Computed substitution energy, change in volume per atom and distance to the site's neighbours, gallium-doped crystals

For 9 gallium-doped crystals, substitution energy, change in volume per atom and distance to the site's neighbours were calculated with SevenNet-0, using SevenNet. The results are collected below.

```
crystal    crystal structure                      defect  substitution energy (eV)  change in volume (%)  mean distance to neighbours (Å)
Hf8Al3Ge                P422  Ga-doped, cell of 24 atoms                      −0.3                −0.385                            2.804
Si3Sn                  P-4m2  Ga-doped, cell of 32 atoms                      −0.3                −1.115                            2.439
Cu2ZnSnS4                I-4  Ga-doped, cell of 32 atoms                      −0.8                −1.612                            2.328
Li2ZnSnS4                I-4  Ga-doped, cell of 32 atoms                      −0.2                −1.280                            2.314
MgZnO2                    Pm  Ga-doped, cell of 24 atoms                       1.1                 2.099                            2.080
B13C2                   R-3m  Ga-doped, cell of 60 atoms                       1.8                 2.242                            2.058
Zn2SiO4                I-42d  Ga-doped, cell of 28 atoms                       0.4                 0.211                            1.917
CaMg3H8                 Immm  Ga-doped, cell of 24 atoms                       1.5                −2.625                            1.834
CaCdC2O6                 R-3  Ga-doped, cell of 40 atoms                       2.1                 3.409                            1.770
```

For most crystals, the higher the substitution energy, the smaller the distance to the site's neighbours. Ga-doped Hf8Al3Ge and Ga-doped Cu2ZnSnS4 go against this. Ga-doped Hf8Al3Ge has the higher substitution energy (−0.3 eV against −0.8 eV), yet its distance to the site's neighbours, 2.804 Å, is larger than that of Ga-doped Cu2ZnSnS4, 2.328 Å.